For each of 11 carbon vacancies in crystals that contain nitrogen, density of states near the Fermi level, outward shift of the neighbours, defect formation energy and maximum shift of a host atom are given. These were obtained with PBEsol, run in VASP 6.6.1.

| crystal | crystal structure | defect | DOS within 0.4 eV of the Fermi level (states/eV per atom) | mean outward shift of neighbours (Å) | defect formation energy (eV) | max. shift of a host atom (Å) |
|---|---|---|---|---|---|---|
| Hf4C3N | R-3m | C vacancy (site 1 of 2), cell of 31 atoms | 0.2 | 0.062 | 2.00 | 0.073 |
| Zr2Hf2C3N | R3m | C vacancy (next to 6 Hf), cell of 31 atoms | 0.2 | 0.067 | 1.93 | 0.080 |
| Zr4C3N | Pm-3m | C vacancy, cell of 31 atoms | 0.2 | 0.083 | 1.21 | 0.086 |
| Hf2CN | R-3m | C vacancy, cell of 31 atoms | 0.2 | 0.058 | 1.75 | 0.064 |
| Hf3CN2 | P2_1/m | C vacancy, cell of 23 atoms | 0.3 | 0.056 | 2.08 | 0.066 |
| Hf2Ti2CN3 | R-3m | C vacancy, cell of 31 atoms | 0.3 | 0.114 | 1.19 | 0.115 |
| Hf2NbCN2 | P3m1 | C vacancy, cell of 23 atoms | 0.3 | 0.058 | 1.56 | 0.077 |
| Nb3CN2 | P-6m2 | C vacancy, cell of 23 atoms | 0.3 | 0.029 | 1.99 | 0.029 |
| HfNbCN | R3m | C vacancy, cell of 27 atoms | 0.4 | 0.098 | 1.57 | 0.105 |
| Ti3CN2 | I4/mmm | C vacancy, cell of 29 atoms | 0.4 | 0.095 | 0.98 | 0.144 |
| Ta4CN | P-3m1 | C vacancy, cell of 23 atoms | 0.5 | 0.016 | 3.05 | 0.017 |

Where the maximum shift of a host atom is larger, the outward shift of the neighbours is usually larger as well. The trend is not followed by the C vacancy in Hf3CN2 and the C vacancy in Hf2CN. The maximum shift of a host atom of the C vacancy in Hf3CN2 is larger (0.066 Å, against 0.064 Å for the C vacancy in Hf2CN), while the outward shift of the neighbours of the C vacancy in Hf3CN2, at 0.056 Å, is smaller than the 0.058 Å of the C vacancy in Hf2CN. The largest outward shift of the neighbours is found for the C vacancy in Hf2Ti2CN3 (0.114 Å), the smallest for the C vacancy in Ta4CN (0.016 Å). Defect energies are for neutral defects, with atoms exchanged with the pure elements.